Band gap and effective electron mass computed for crystals that contain phosphorus

This file covers 7 crystals that contain phosphorus. Their band gap and effective electron mass are results of calculations with r2SCAN+rVV10 in VASP, not measured values. Before the present calculations, each structure was relaxed with PBE+D3(BJ). The mean atomic mass is not a calculated result. It follows directly from the chemical formula.

| crystal | structure | band gap (eV) | electron mass (mₑ) | mean atomic mass (u) |
|---|---|---|---|---|
| SiPbP2 | R3m | 0.321 | 0.307 | 74 |
| SiPbP2 | P3m1 | 0.346 | 0.322 | 74 |
| SiGe2P3 | Cm | 0.403 | 0.276 | 44 |
| Cd2PI | R3m | 0.410 | 0.101 | 96 |
| CuPS2 | Pnma | 0.441 | 0.380 | 40 |
| Al2PN | P-6m2 | 0.716 | 0.157 | 25 |
| AlB3P2N2 | Pmm2 | 0.752 | 0.477 | 19 |

Across the table, the mean atomic mass mostly falls as the band gap rises, though not in every case. One case that departs from this is Cd2PI, whose band gap of 0.410 eV exceeds the 0.321 eV of SiPbP2 (R3m), while its mean atomic mass of 96 u is higher than the 74 u of SiPbP2 (R3m). Although their band gap is almost equal, 0.403 eV for SiGe2P3 and 0.410 eV for Cd2PI, the mean atomic mass differs markedly: 44 u against 96 u. The 3 crystals that contain silicon have a mean band gap of 0.357 eV, compared with 0.580 eV for the others. Within the table, the band gap is largest for AlB3P2N2, at 0.752 eV, and smallest for SiPbP2 (R3m), at 0.321 eV.